Results for crystals of space group P4mm that contain germanium: c-axis Drude plasma energy, lattice parameter a and c-axis product of resistivity and mean free path

Calculations with PBEsol in the unnamed plane-wave code were made for 14 crystals of space group P4mm that contain germanium, and the c-axis Drude plasma energy, lattice parameter a and c-axis product of resistivity and mean free path obtained from them are listed below.

| crystal | c-axis Drude plasma energy (eV) | a (Å) | c-axis product of resistivity and mean free path (×10⁻¹⁶ Ω m²) |
|---|---|---|---|
| Ti2Mo2SiGe | 2.97 | 3.637 | 18.98 |
| ZrTaV2Ge2 | 2.86 | 3.618 | 23.29 |
| TiTaV2Ge2 | 3.00 | 3.550 | 19.29 |
| TaV2MoGe2 | 3.18 | 3.550 | 13.55 |
| TiTaGe2 | 4.03 | 3.471 | 16.89 |
| Pt2SiGe | 4.43 | 3.463 | 21.69 |
| Ta2Si3Ge | 4.71 | 3.280 | 16.51 |
| NbWSi3Ge | 2.10 | 3.247 | 62.87 |
| TiWSi2Ge2 | 3.66 | 3.243 | 20.08 |
| W2Si3Ge | 3.07 | 3.228 | 37.07 |
| WMoSi3Ge | 2.87 | 3.222 | 39.64 |
| Mo2Si3Ge | 2.65 | 3.216 | 43.74 |
| VWSi3Ge | 2.07 | 3.185 | 45.99 |
| TiIrRuGe | 2.35 | 3.133 | 28.88 |

The values of the lattice parameter a spanned the range between TiIrRuGe, with 3.133 Å, and Ti2Mo2SiGe, with 3.637 Å. As a tendency, the c-axis product of resistivity and mean free path decreased across the table as the lattice parameter a increased.

This did not hold for ZrTaV2Ge2 and Ta2Si3Ge. The lattice parameter a of ZrTaV2Ge2 was larger (3.618 Å against 3.280 Å), while its c-axis product of resistivity and mean free path was larger (23.29 ×10⁻¹⁶ Ω m² against 16.51 ×10⁻¹⁶ Ω m²). Although NbWSi3Ge and W2Si3Ge hardly differed in lattice parameter a (3.247 Å against 3.228 Å), they differed clearly in c-axis product of resistivity and mean free path, which was 62.87 ×10⁻¹⁶ Ω m² for NbWSi3Ge and 37.07 ×10⁻¹⁶ Ω m² for W2Si3Ge. The mean lattice parameter a was 3.225 Å for the 5 crystals that contain tungsten and 3.435 Å for the others. It should be kept in mind that some of these crystals existed only on paper, and calculations of this kind did not establish whether each could be made.